Each row is one of 9 crystals of space group Pmm2 that contain molybdenum, and the columns give the volume per atom, Fermi velocity and density of states near the Fermi level. The numbers are calculated, using LDA as implemented in VASP 6.6.1.

```
crystal   volume per atom (Å³)  mean Fermi velocity (×10⁵ m/s)  DOS within 0.2 eV of the Fermi level (states/eV per atom)
TiAgIrMo                14.851                             2.9                                                        0.9
NiPtMo2                 13.709                             3.4                                                        0.8
AgIrWMo                 14.876                             4.0                                                        0.7
CuPtMo2                 13.996                             3.8                                                        0.6
AgPtMo2                 14.997                             3.9                                                        0.6
TiMoSi2                 14.054                             5.2                                                        0.5
ZrMoSi2                 15.848                             5.4                                                        0.5
HfMoSi2                 15.507                             5.7                                                        0.4
WMoSiN                  12.470                             3.8                                                        0.4
```

The volume per atom spans from 12.470 Å³ for WMoSiN up to 15.848 Å³ for ZrMoSi2. Roughly speaking, the crystals that have the higher Fermi velocity are also the ones with the larger volume per atom, though there are exceptions. One pair that breaks the pattern is WMoSiN and TiAgIrMo. The Fermi velocity of WMoSiN is 3.8 ×10⁵ m/s and that of TiAgIrMo is 2.9 ×10⁵ m/s, yet the volume per atom of WMoSiN, 12.470 Å³, is smaller than the 14.851 Å³ of TiAgIrMo. Going down a group doesn't give a clean trend this time: TiMoSi2 14.054 Å³, ZrMoSi2 15.848 Å³, HfMoSi2 15.507 Å³. The volume per atom goes up at some steps and down at others.